Point defects in crystals that contain scandium and their calculated change in volume per atom and distance to the site's neighbours

SevenNet-l3i5 calculations with SevenNet were performed for 14 point defects in crystals that contain scandium, and the resulting change in volume per atom and distance to the site's neighbours are given in the table.

| crystal | crystal structure | defect | change in volume (%) | mean distance to neighbours (Å) |
|---|---|---|---|---|
| Sc3Al | P6_3/mmc | 5.56% Y | 1.590 | 3.20 |
| Sc3AlN | Pm-3m | Zn-doped, cell of 35 atoms | -0.334 | 3.15 |
| ScPt3 | Cu3Au type | 8.33% Li | -0.110 | 2.82 |
| ScAgGe | P-62m | Al-doped, cell of 54 atoms | -0.125 | 2.76 |
| ScAl2 | cubic Laves | Ge-doped, cell of 24 atoms | -0.834 | 2.70 |
| ScGa2N3 | P6_3mc | As-doped, cell of 48 atoms | 2.497 | 2.41 |
| Sc2AlN3 | P2/m | 16.7% C | 1.521 | 2.21 |
| Sc3Ga2N5 | C2/m | C-doped, cell of 30 atoms | 0.569 | 2.21 |
| ScN | rock salt | Ti-doped, cell of 32 atoms | -1.163 | 2.18 |
| ScAlO3 | R32 | F-doped, cell of 40 atoms | 0.694 | 2.17 |
| Sc2InN3 | P-3m1 | Al-doped, cell of 36 atoms | -2.165 | 2.15 |
| LaSc2BiO6 | R3 | 12.5% Zr | 0.556 | 2.13 |
| ScAlIn2O6 | R3 | Sn-doped, cell of 40 atoms | 1.053 | 2.12 |
| LuScTa2O8 | P2 | Nb-doped, cell of 24 atoms | 0.202 | 2.04 |

The change in volume per atom and the distance to the site's neighbours of the listed crystals do not appear to be correlated in any clear way. For the 4 crystals that contain oxygen, the distance to the site's neighbours averages 2.12 Å, against 2.58 Å for all other entries. With 3.20 Å, the distance to the site's neighbours of Sc3Al with 5.56% Y is the largest in the set. The smallest distance to the site's neighbours, 2.04 Å, is calculated for Nb-doped LuScTa2O8.